Calculations with r2SCAN in VASP 6.6.1 give the change in volume per atom and distance to the site's neighbours of the 14 point defects in crystals that contain niobium shown in the table.

| crystal | crystal structure | defect | change in volume (%) | mean distance to neighbours (Å) |
|---|---|---|---|---|
| Y2TaNbO8 | C2 | 12.5% P | 6.43 | 1.9797 |
| LiNbO2 | P6_3/mmc | 25% Na | 3.55 | 2.3068 |
| Nb5Ge3 | I4/mcm | 8.33% Bi | 2.16 | 2.8137 |
| TaNbN | P31m | F-doped, cell of 27 atoms | 1.42 | 2.2712 |
| Zr4NbN5 | C2/m | 10% O | 0.41 | 2.3865 |
| HfNbC2 | P4/mmm | Zr-doped, cell of 32 atoms | 0.32 | 2.2942 |
| Nb4As3P | C2 | Se-doped, cell of 32 atoms | 0.02 | 2.6054 |
| NbCrN | P4/nmm | Ta-doped, cell of 24 atoms | -0.03 | 2.1723 |
| Ta3NbC4 | P-6m2 | O-doped, cell of 32 atoms | -0.05 | 2.2281 |
| KNbH3 | R-3m | Ti-doped, −1% biaxial strain in the (111) plane, cell of 35 atoms | -0.13 | 1.9661 |
| TaNbP2 | C2 | 11.1% Ti | -0.15 | 2.5201 |
| TiNb3Mo2C3 | P3m1 | 16.7% N | -0.33 | 2.1349 |
| TiNbAlC | P-3m1 | 25% N | -1.16 | 2.1942 |
| TaNb5Sb6 | Cm | 8.33% Si | -1.71 | 2.6467 |

The largest change in volume per atom, 6.43 %, belongs to Y2TaNbO8 with 12.5% P, the smallest, -1.71 %, to TaNb5Sb6 with 8.33% Si. The distance to the site's neighbours of these crystals shows no clear dependence on their change in volume per atom.